**A table of crystals that contain tellurium with their band gap and net spin moment per atom**

Let us work through a set of 8 crystals that contain tellurium. Their band gap and net spin moment per atom were calculated with VASP at the SCAN level and are listed below. A relaxation with PBE provided the crystal structures for these calculations. Unlike the other columns, the mean atomic mass was not calculated with the method above but worked out from the formula.

```
crystal           structure  mean atomic mass (u)  band gap (eV)  net moment per atom (μB)
SmSbTe               P4/nmm                   133          0.000                       1.8
LaFeTe3    cubic perovskite                   116          0.000                       0.6
SrEuTeSe                R3m                   112          0.000                       1.8
CsCrP2Te7                C2                   104          0.405                       0.3
Ga2FeTe4              P-42m                   101          0.302                       0.0
Mn2ZnTe4             spinel                    98          0.000                       1.1
MnTe              NiAs type                    91          0.509                       0.0
NaCrTeS4               P2/m                    47          1.000                       0.4
```

Now compare band gap with mean atomic mass. On the whole, the crystals with a larger band gap are the ones whose mean atomic mass is lower. Compare CsCrP2Te7 and Mn2ZnTe4. CsCrP2Te7 has the larger band gap, 0.405 eV against 0.000 eV. But its mean atomic mass, 104 u, is higher than the 98 u of Mn2ZnTe4.